We calculate band gaps for 15 crystals that contain gallium with mBJ, using VASP 6.6.1, and list them below. A prior relaxation with r2SCAN supplies the structures used here. The mean atomic mass is not a calculated result. It follows from the formula.

```
crystal             mean atomic mass (u)  band gap (eV)
LuGaO3 (Pnma)                       58.5            5.8
Y2ScGaO6 (R3)                       38.8            5.7
MgScGaO4 (R3m)                      29.0            5.3
AlGaO3 (R3m)                        28.9            5.2
Li2GaBiO4 (P-3m1)                   44.6            2.5
AlGa2P3 (I-4m2)                     43.2            2.4
AlGaIn2P4 (P-4m2)                   56.3            2.2
AlGa4In3P8 (Pm)                     56.1            1.8
AlGa2As3 (Cm)                       65.2            1.7
GaAgSe2 (I-42d)                     83.9            1.5
Ga2BSbAs2 (P3m1)                    70.3            1.3
AlGaIn2As4 (P-4m2)                  78.3            1.2
GaCuSe2 (I-42d)                     72.8            1.0
Ga2InAs3 (Pm)                       79.8            1.0
AlGa2In3Sb6 (C222)                 103.5            0.6
```

A larger band gap mostly comes with a lower mean atomic mass. Compare LuGaO3 with AlGa2P3: the band gap of LuGaO3 is larger at 5.8 eV (against 2.4 eV), but its mean atomic mass of 58.5 u is higher than the 43.2 u of AlGa2P3. Another case: GaAgSe2 shows a larger band gap than GaCuSe2 does (1.5 eV and 1.0 eV), and still its mean atomic mass, at 83.9 u, is higher than the 72.8 u of GaCuSe2. The largest band gap belongs to LuGaO3 (5.8 eV), the smallest to AlGa2In3Sb6 (0.6 eV). The mean band gap is 4.9 eV for the 5 crystals that contain oxygen and 1.5 eV for all others.